### Crystals that contain silver, calculated density and density of states at the Fermi level

For 6 crystals that contain silver, the density and density of states at the Fermi level were calculated at the PBE level in the unnamed code. The results are tabulated below.

\begin{tabular}{lrr}
\hline
crystal & density (g/cm³) & DOS at the Fermi level (states/eV per atom) \\
\hline
MgZrTlAg (F-43m) & 8.4 & 0.4 \\
MgScTlAg (F-43m) & 7.5 & 0.4 \\
Cu5AgSn2 (Pmm2) & 8.9 & 0.3 \\
MgAg3 (P6\_3/mmc) & 8.0 & 0.2 \\
AgHgPd2 (C2/m) & 12.5 & 0.5 \\
InAg3O2 (R-3m) & 6.5 & 0.1 \\
\hline
\end{tabular}

The density ranged from 6.5 g/cm³ for InAg3O2 to 12.5 g/cm³ for AgHgPd2. As a rule, where the density of states at the Fermi level was higher, the density was higher too. The trend did not hold for MgScTlAg compared with Cu5AgSn2. Although MgScTlAg had the higher density of states at the Fermi level (0.4 states/eV per atom versus 0.3 states/eV per atom), its density (7.5 g/cm³) was lower than that of Cu5AgSn2 (8.9 g/cm³).